Density and mean nearest-neighbour distance of crystals of space group P4/mmm

We ran revPBE calculations in GPAW 26.7.0 on 11 crystals of space group P4/mmm, and what you see in the table are the resulting density and mean nearest-neighbour distance. Keep in mind that the mean atomic mass comes from the formula, not from the calculations.

```
crystal   mean atomic mass (u)  density (g/cm³)  mean nearest-neighbour distance (Å)
LiAgO                       44             5.60                               2.1253
TaNbC2                      74            10.91                               2.2464
Hf2ZnSi                    113            10.26                               2.8707
Sc2PCl3                     38             2.68                               2.5634
MgSnTe2                    100             5.41                               3.1227
Nb4Cu3Ir                    94            10.08                               2.7737
Zr4Cu3Ir                    93             8.66                               2.8505
Sc2PBr3                     60             3.79                               2.6935
Sc2PI3                      84             4.45                               2.8606
Pb2TeSe                    155             7.67                               3.2266
AgPt                       151            14.93                               2.8060
```

For mean nearest-neighbour distance, the two ends are Pb2TeSe at 3.2266 Å and LiAgO at 2.1253 Å. Now compare mean nearest-neighbour distance with mean atomic mass: crystals with a larger mean nearest-neighbour distance mostly have a higher mean atomic mass too. Against the trend, MgSnTe2 has a larger mean nearest-neighbour distance than AgPt, 3.1227 Å against 2.8060 Å, and a mean atomic mass that is lower, 100 u against 151 u. Going by the trend, Sc2PI3 has the larger mean nearest-neighbour distance, 2.8606 Å against 2.7737 Å for Nb4Cu3Ir, so one would expect the usual ordering in mean atomic mass. It does not hold here either, since 84 u for Sc2PI3 is lower than 94 u for Nb4Cu3Ir. So two crystals can match in mean nearest-neighbour distance and still differ in mean atomic mass: Nb4Cu3Ir and AgPt have 2.7737 Å and 2.8060 Å, but 94 u and 151 u.